# Calculated shear modulus, maximum zone-centre phonon frequency without LO shift and elastic constant C33 of crystals that contain yttrium

We have now completed PET-MAD-S 1.6 calculations in UPET for 14 crystals that contain yttrium, and the table below gives the resulting shear modulus, maximum zone-centre phonon frequency without LO shift and elastic constant C33 for each of them.

| crystal | shear modulus (GPa) | max. phonon at Γ, no LO shift (cm⁻¹) | C33 (GPa) |
|---|---|---|---|
| YSc2N3 (P-3m1) | 144 | 634.8 | 382 |
| YSc2AlN4 (I4/mmm) | 140 | 549.3 | 440 |
| YSc2InN4 (P4mm) | 120 | 607.8 | 265 |
| YSc3GaN5 (R3m) | 118 | 671.0 | 398 |
| Y2ScInN4 (I-4m2) | 113 | 464.6 | 322 |
| Y2ScInN4 (R3m) | 104 | 613.5 | 339 |
| Y5GaN6 (P3m1) | 52 | 744.4 | 264 |
| Y5Si3Ge (P6_3/mcm) | 42 | 258.9 | 91 |
| YSc2InAs4 (I4/mmm) | 40 | 232.4 | 142 |
| BaYSe2F (P4/mmm) | 32 | 419.1 | 153 |
| Y4Te2Se (R-3m) | 29 | 193.6 | 95 |
| YMg2 (P6/mmm) | 23 | 246.4 | 51 |
| RbYCdN2 (P-4m2) | 21 | 409.1 | 58 |
| Lu2Y (R-3m) | 16 | 108.7 | 72 |

Among these crystals, YSc2N3 has the highest shear modulus, at 144 GPa, while Lu2Y has the lowest, at 16 GPa. The table suggests that a higher shear modulus goes, more often than not, with a higher elastic constant C33. This tendency does not hold everywhere. YSc2InN4 has a higher shear modulus than Y2ScInN4 (R3m) (120 GPa against 104 GPa), yet its elastic constant C33 of 265 GPa is lower than the 339 GPa of Y2ScInN4 (R3m). The mean shear modulus of the 7 crystals that contain scandium is 111 GPa. The crystals that remain have a mean shear modulus of 31 GPa.